### Calculated distance to the site's neighbours and maximum atomic spin moment for titanium-doped crystals

The table below lists distance to the site's neighbours and maximum atomic spin moment for 16 titanium-doped crystals, all calculated with PBEsol in the unnamed plane-wave code.

```
crystal     crystal structure                             defect  mean distance to neighbours (Å)  max. spin moment of an atom (μB)
YVO4                   I4_1/a         Ti-doped, cell of 24 atoms                             1.83                              0.14
GaP                  wurtzite         Ti-doped, cell of 36 atoms                             2.39                              0.64
LuVO4                  I4_1/a         Ti-doped, cell of 24 atoms                             1.83                              0.12
Y2O3                    P-3m1         Ti-doped, cell of 45 atoms                             2.36                              0.69
Na3VO4                  I-42m         Ti-doped, cell of 32 atoms                             1.81                              0.19
MnPd2                    Pnma         Ti-doped, cell of 24 atoms                             2.72                              3.77
Sc2O3                    C2/m         Ti-doped, cell of 45 atoms                             2.06                              0.54
MgMnCr4Se8              F-43m         Ti-doped, cell of 28 atoms                             2.57                              4.03
ScAl2InO6                  R3         Ti-doped, cell of 40 atoms                             2.01                              0.50
K3TaO8                  I-42m         Ti-doped, cell of 48 atoms                             1.99                              0.10
VSe2                        –  Ti-doped, sheet, cell of 36 atoms                             2.50                              0.69
CaF2                 fluorite         Ti-doped, cell of 48 atoms                             2.26                              1.56
Ba3V2O8                  R-3m         Ti-doped, cell of 26 atoms                             1.80                              0.26
MnNiF6                    R-3         Ti-doped, cell of 32 atoms                             1.87                              2.59
Lu2NbVO8                  I-4         Ti-doped, cell of 24 atoms                             2.18                              0.24
InAg2BSe4                 I-4         Ti-doped, cell of 32 atoms                             2.45                              0.74
```

Sorting by maximum atomic spin moment mostly sorts by distance to the site's neighbours as well: crystals with a larger maximum atomic spin moment generally show a larger distance to the site's neighbours. Ti-doped Ba3V2O8 and Ti-doped K3TaO8 are a case where it does not hold. Ti-doped Ba3V2O8 has 0.26 μB for maximum atomic spin moment and Ti-doped K3TaO8 has 0.10 μB, yet the distance to the site's neighbours of Ti-doped Ba3V2O8 is smaller, at 1.80 Å against 1.99 Å. The largest distance to the site's neighbours in the table belongs to Ti-doped MnPd2, at 2.72 Å, and the smallest to Ti-doped Ba3V2O8, at 1.80 Å.